We computed the transverse speed of sound and mean nearest-neighbour distance of 11 crystals that contain cobalt at the PET-OMat-S level in UPET, and the table gathers the values.

```
crystal     structure  transverse speed of sound (km/s)  mean nearest-neighbour distance (Å)
Li3InCo2O6       C2/m                              3.21                               1.9885
CoNiMoSi3         R3m                              3.25                               2.3415
Fe2CoPd2         I4mm                              2.27                               2.5141
FeCoPd           Imm2                              3.23                               2.4938
Fe3Co5           Pmm2                              3.81                               2.4053
HfV3Co4         Im-3m                              2.78                               2.5748
Co6W           I4/mmm                              2.95                               2.4758
Co2Ni4P3         Amm2                              2.90                               2.2212
Zr2CoAg          Amm2                              1.77                               2.6502
MnCo7            Cmm2                              3.25                               2.4600
FeCoNiPt         P2/m                              2.70                               2.5725
```

As a rule, though not a strict one, the transverse speed of sound decreases as the mean nearest-neighbour distance increases. Compare FeCoPd and Co2Ni4P3. FeCoPd has the larger mean nearest-neighbour distance, 2.4938 Å against 2.2212 Å, yet the transverse speed of sound of FeCoPd, at 3.23 km/s, is higher than the 2.90 km/s of Co2Ni4P3. Another case runs against the tendency as well. Although the mean nearest-neighbour distance of Fe3Co5 (2.4053 Å) is larger than that of Li3InCo2O6 (1.9885 Å), the transverse speed of sound of Fe3Co5 is higher than that of Li3InCo2O6, with 3.81 km/s against 3.21 km/s. Of all the entries, Zr2CoAg reaches the largest mean nearest-neighbour distance (2.6502 Å), while Li3InCo2O6 has the smallest mean nearest-neighbour distance (1.9885 Å).